Volume per atom and lattice parameter c for a set of crystals with the rutile structure

The table lists the volume per atom and lattice parameter c of 13 crystals with the rutile structure. All values were calculated with SCAN in VASP 6.6.1.

```
crystal  volume per atom (Å³)  c (Å)
PbO2                     14.3   3.41
IrS2                     17.2   3.67
SiO2                      7.8   2.67
SnO2                     12.0   3.20
NbO2                     12.0   2.91
Ti2N                     12.3   3.02
PbBr2                    37.8   4.54
CaCl2                    28.1   4.15
SiSe2                    21.9   3.49
HfO2                     12.3   3.19
GeO2                      9.3   2.89
IrO2                     10.6   3.17
CaBr2                    33.3   4.35
```

Crystals with a larger volume per atom mostly have a larger lattice parameter c. Ti2N is an exception. Its volume per atom is larger than that of SnO2 (12.3 Å³ against 12.0 Å³). But its lattice parameter c is smaller: 3.02 Å against 3.20 Å.